# Calculated minimum optical phonon frequency, mean nearest-neighbour distance, maximum zone-centre phonon frequency without LO shift and density of crystals that contain molybdenum

The table below lists the minimum optical phonon frequency, mean nearest-neighbour distance, maximum zone-centre phonon frequency without LO shift and density of 19 crystals that contain molybdenum, all calculated with PET-OMat-S in UPET 0.3.1.

```
crystal     structure  min. optical phonon at Γ (cm⁻¹)  mean nearest-neighbour distance (Å)  max. phonon at Γ, no LO shift (cm⁻¹)  density (g/cm³)
W3Mo4             R3m                               30                               2.7074                                214.69           13.514
Hf4Mo2BN        P-3m1                               20                               2.4569                                574.56           12.025
TiTaMo2        P4/mmm                              111                               2.7673                                267.51           10.672
NbMo2       CdI2 type                              197                               2.7692                                230.10            9.540
RuMoGe2          P2_1                               90                               2.4821                                296.05            9.383
NbMoN2           Pmm2                              189                               2.2049                                600.19            8.484
TiFe2Mo        P4/mmm                              152                               2.5339                                302.15            8.236
ZrMo2CN2         Imm2                             −123                               2.1433                                670.99            8.060
Ta2MoSi6         Immm                              137                               2.6504                                378.33            8.046
MoTe2            Pnnm                               81                               2.6975                                230.53            7.983
AlFe2Mo       Heusler                              177                               2.5301                                338.21            7.812
Pd6MoSi6       P6/mmm                             −106                               2.4985                                446.31            7.627
TiCrMo2B4        Amm2                              195                               2.0473                                785.40            7.029
Sr2MoPbO6       Fm-3m                             −199                               2.1966                                739.96            5.971
WMoO6          P4/nmm                             −116                               1.8392                                987.07            5.447
Ti2NbMoSi4       Pmm2                               95                               2.6114                                419.32            5.375
MoTe3O12         Cmmm                             −315                               1.9067                                874.32            4.997
MoTeO6           Pmm2                             −276                               1.8629                                847.60            4.722
Li12CrMoN8      P-4m2                              162                               1.9440                                881.65            2.708
```

The density ranges from 2.708 g/cm³ for Li12CrMoN8 up to 13.514 g/cm³ for W3Mo4. There is a general tendency for the maximum zone-centre phonon frequency without LO shift to be lower in crystals whose density is higher.

Hf4Mo2BN and MoTe2 go against this: Hf4Mo2BN has the higher density of the two (12.025 g/cm³ against 7.983 g/cm³), yet its maximum zone-centre phonon frequency without LO shift is higher (574.56 cm⁻¹ against 230.53 cm⁻¹). A mean density of 5.284 g/cm³ is found for the 4 crystals that contain oxygen, against 8.433 g/cm³ for all other entries. ZrMo2CN2 and MoTe2 have nearly the same density, 8.060 g/cm³ and 7.983 g/cm³, but clearly different values of the maximum zone-centre phonon frequency without LO shift, 670.99 cm⁻¹ and 230.53 cm⁻¹.

The phonon frequencies are listed with imaginary values written as negative numbers, so any negative entry shows that the structure is unstable in this form.